Below are the bulk modulus and volume per atom of 12 crystals of three elements. All values come from calculations with MACE-MPA-0 in MACE.

```
crystal,structure,bulk modulus (GPa),volume per atom (Å³)
Ti2CuIr,P4/mmm,154,14.721
Ag2AuSn,Pm,72,19.529
Al3GaO6,R3,226,9.031
Ba4BiSb,Cmcm,22,44.621
In6As5P,P3m1,55,29.181
ZnPbTe2,R-3m,45,29.193
TaNiSi4,R-3m,142,14.639
BaCaGa8,Cmmm,42,22.190
B2PN,P3m1,187,9.065
CaZnO2,Cmmm,83,15.694
BaAl2P2,P6_3/mmc,67,24.278
HfZnO3,R-3,153,11.888
```

There is a general trend in the table. When the volume per atom is larger, the bulk modulus is in most cases lower. Not every pair follows the tendency. In6As5P has the larger volume per atom (29.181 Å³, compared with 22.190 Å³ for BaCaGa8), yet its bulk modulus is higher (55 GPa, compared with 42 GPa).